Band gaps of crystals of space group Pn-3m that contain oxygen

The following table summarizes the band gaps of 6 crystals of space group Pn-3m that contain oxygen, as calculated with VASP at the r2SCAN level. The structures used here were obtained from a preceding relaxation with PBEsol. Unlike the other columns, the mean atomic mass is determined by the composition alone and was not calculated.

```
crystal  band gap (eV)  mean atomic mass (u)
Li2O              3.30                    10
Na3LiO2           3.08                    18
Na2O              1.03                    21
Ag2O              0.29                    77
In2O              0.00                    82
Hg2O              0.00                   139
```

In most cases, the mean atomic mass is lower where the band gap is larger.